For 13 crystals that contain titanium, we calculated the elastic constant C44, longitudinal speed of sound, transverse speed of sound and formation energy using MACE-MPA-0 as implemented in MACE, and the results are collected here.

```
crystal         structure  C44 (GPa)  longitudinal speed of sound (km/s)  transverse speed of sound (km/s)  formation energy (eV/atom)
TiNiGe       half-Heusler       75.5                               5.891                             3.180                       −0.63
TiMo2         cubic Laves       88.3                               6.176                             3.012                        0.02
Ti3Co3Si2Sn         P-62m       95.4                               6.257                             3.253                       −0.63
TiMo3                R-3m      105.2                               6.421                             3.112                       −0.11
Ca2TiPbO6          P4/mmm       47.7                               6.661                             3.550                       −2.38
Ti3V3Si2Ge          P-62m      107.3                               6.829                             3.845                       −0.57
Zr2TiMo2N5           R-3m      143.4                               7.033                             3.506                       −1.10
TiNbN2               P3m1       55.2                               7.276                             3.151                       −1.14
ZrTiMoN3             I4mm       71.1                               7.408                             3.807                       −1.25
Ti2V2WC5             R-3m      225.9                               8.678                             4.951                       −0.56
TiMo2N3             P-6m2      156.2                               8.723                             4.720                       −0.76
TiSiO4              P-3m1       18.1                               8.817                             3.799                       −2.99
Ti4TaC5            I4/mmm      189.3                               9.133                             5.565                       −0.86
```

Among these crystals, Ti4TaC5 has the highest longitudinal speed of sound (9.133 km/s) and TiNiGe the lowest (5.891 km/s). Crystals with a higher longitudinal speed of sound tend to have a higher transverse speed of sound as well. Compare TiNbN2 and Ca2TiPbO6: the longitudinal speed of sound is higher for TiNbN2 (7.276 km/s against 6.661 km/s), while the transverse speed of sound of TiNbN2 is lower (3.151 km/s against 3.550 km/s).